## Crystals that contain oxygen with their computed effective hole mass and density

Here you will find 15 crystals that contain oxygen with their effective hole mass and density, each value calculated using PBEsol as implemented in Quantum ESPRESSO 7.5.

| crystal | hole mass (mₑ) | density (g/cm³) |
|---|---|---|
| ZrHfGe2O8 (Pmm2) | 1.699 | 7.17 |
| KLiTaNbO6 (R3) | 1.551 | 5.59 |
| Ba3Y2O6 (I4/mmm) | 1.451 | 5.67 |
| LaScZnO4 (I4mm) | 0.697 | 5.96 |
| Sr3P2O8 (R-3m) | 1.963 | 4.58 |
| Hf3GeO8 (C2/m) | 2.004 | 8.80 |
| Ba2TiPbO6 (Fm-3m) | 1.153 | 7.43 |
| Ti3SiO8 (P3m1) | 1.757 | 1.86 |
| SiO2 (rutile) | 1.229 | 4.23 |
| HfTi3O8 (Immm) | 2.352 | 5.73 |
| BaSc2HfO6 (I-42m) | 1.098 | 6.59 |
| Cu7AgO4 (C2/m) | 0.732 | 6.56 |
| Al2GeSnO6 (R3) | 1.608 | 5.55 |
| Y2O3 (P2_1/m) | 1.167 | 5.58 |
| Mn4ZnCdO8 (F222) | 2.216 | 5.56 |

At 8.80 g/cm³, Hf3GeO8 tops the table in density, while Ti3SiO8 sits at the bottom with 1.86 g/cm³. The density does not appear to depend in any clear way on the effective hole mass for these crystals. For the 4 entries that contain hafnium, the density averages 7.07 g/cm³. For all other entries the average is 5.32 g/cm³.

Calculations of this kind do not tell whether all of these crystals can be made, and some of them exist only on paper.